### Computed estimated Vickers hardness and elastic constant C33 for a set of crystals that contain aluminium

The following table lists 10 crystals that contain aluminium together with their estimated Vickers hardness and elastic constant C33, values that were obtained from PET-MAD-S 1.6 calculations carried out in UPET.

```
crystal      structure  estimated Vickers hardness (GPa)  C33 (GPa)
Al3As2P          I-4m2                              6.38        109
AlGa4N5            I-4                             17.41        283
AlB5P5N           P31m                             20.12        439
Ga3AlAs4         P-4m2                              6.08        101
Al4GaP5            I-4                              7.23        123
Al6P5N            P31m                              8.47        204
AlInP2           P-4m2                              5.57        103
Al5In2As5P2        R3m                              5.52        138
AlGa4N5            R3m                             17.34        416
Al3B3Sb5P         P3m1                              6.81        177
```

- There is a general tendency for the elastic constant C33 to increase along with the estimated Vickers hardness: a higher estimated Vickers hardness usually goes together with a higher elastic constant C33.
- The comparison between Al3As2P and Al5In2As5P2 does not fit this picture. The estimated Vickers hardness of Al3As2P is 6.38 GPa, higher than the 5.52 GPa of Al5In2As5P2, but the elastic constant C33 of Al3As2P is lower, at 109 GPa compared with 138 GPa.
- The mean estimated Vickers hardness is 15.84 GPa among the 4 crystals that contain nitrogen and 6.26 GPa among those that do not.